The table lists the outward shift of the neighbours and defect formation energy of 9 point defects in crystals that contain copper, calculated with PET-OMat-S in UPET.

```
crystal    crystal structure                                                                          defect  mean outward shift of neighbours (Å)  defect formation energy (eV)
CuP2                  P2_1/c                                              P-on-Cu antisite, cell of 24 atoms                                 0.113                           2.0
Ti2AlCu                 Cmmm                                             Ti-on-Al antisite, cell of 32 atoms                                 0.009                           1.1
In3Cu8Ag                 R3m                                      Cu vacancy (site 2 of 4), cell of 35 atoms                                -0.034                           0.9
Al2Ni3Cu3              P-4m2                      Cu vacancy (next to 4 Al, 2 Cu and 6 Ni), cell of 31 atoms                                -0.030                           1.2
Mg2Cu3Au                R-3m  Mg-on-Au antisite, −0.75% biaxial strain in the (0001) plane, cell of 24 atoms                                 0.022                           0.8
CuAgRu                  I4mm                                                    Ru vacancy, cell of 26 atoms                                -0.026                          -0.3
Al2Cu                   Cmmm                                             Al-on-Cu antisite, cell of 36 atoms                                 0.047                           0.4
Cu4BN2Cl              P4/mmm                                                     N vacancy, cell of 31 atoms                                -0.239                           2.1
ZrTaCu                  I4mm                                             Zr-on-Cu antisite, cell of 27 atoms                                 0.064                           1.1
```

Within this table, defect formation energy does not follow outward shift of the neighbours in any evident way. The defect formation energy ranges from -0.3 eV for the Ru vacancy in CuAgRu to 2.1 eV for the N vacancy in Cu4BN2Cl. Only neutral defects are considered. Atoms added or removed are taken from or returned to the pure elements.